**Calculated formation energies of crystals that contain tungsten**

In GPAW, with PBE+D3(BJ), the formation energies were calculated for 8 crystals that contain tungsten, and the table reports the results. Unlike the other columns, the mean atomic mass comes from the formula rather than from the calculations.

| crystal | mean atomic mass (u) | formation energy (eV/atom) |
|---|---|---|
| ReWTeSeS2 (Pm) | 107 | -0.4124 |
| W2S3O3 (Cmm2) | 64 | -1.0759 |
| VWP2Cl2 (P-6m2) | 61 | -0.0624 |
| TaWMo2S8 (P3m1) | 68 | -1.0343 |
| WMo2SnSe8 (P-6m2) | 94 | -0.4399 |
| WSe2 (Pmn2_1) | 114 | -0.4570 |
| W2MoS6 (Cm) | 73 | -0.9838 |
| WSeS (Pm) | 98 | -0.7589 |

At -0.0624 eV/atom, the formation energy of VWP2Cl2 is the highest in the set. That of W2S3O3, -1.0759 eV/atom, is the lowest. Across this set, the formation energy does not follow the mean atomic mass in any clear way.